What you see in the table are the band gap, mean nearest-neighbour distance and density of 9 crystals that contain phosphorus, calculated with SCAN using VASP 6.6.1. The column with the mean atomic mass needs no calculation at all. You can read it off the formula.

\begin{tabular}{lrrrrr}
\hline
crystal & structure & band gap (eV) & mean nearest-neighbour distance (Å) & mean atomic mass (u) & density (g/cm³) \\
\hline
Al2GaAsP2 & I-4m2 & 1.819 & 2.382 & 43 & 3.42 \\
Cs2PbPBr & Cmmm & 0.000 & 3.112 & 117 & 4.50 \\
CdGeAsP & I2\_12\_12\_1 & 0.522 & 2.429 & 73 & 5.08 \\
Ga2PN & P-4m2 & 0.000 & 2.104 & 46 & 4.95 \\
AlInP2 & P3m1 & 1.752 & 2.410 & 51 & 3.71 \\
GaInSbP & P3m1 & 0.162 & 2.482 & 84 & 5.20 \\
Ga3InP4 & P-4m2 & 1.662 & 2.389 & 56 & 4.33 \\
KPTeH2O3 & Cm & 3.449 & 1.555 & 31 & 3.16 \\
GaIn3As3P & Pm & 0.248 & 2.508 & 84 & 5.33 \\
\hline
\end{tabular}

Roughly speaking, the crystals with the higher density are the ones with the smaller band gap, though there are exceptions. One pair that breaks the pattern is GaIn3As3P and Cs2PbPBr. The density of GaIn3As3P is 5.33 g/cm³ and that of Cs2PbPBr is 4.50 g/cm³, yet the band gap of GaIn3As3P, 0.248 eV, is larger than the 0.000 eV of Cs2PbPBr.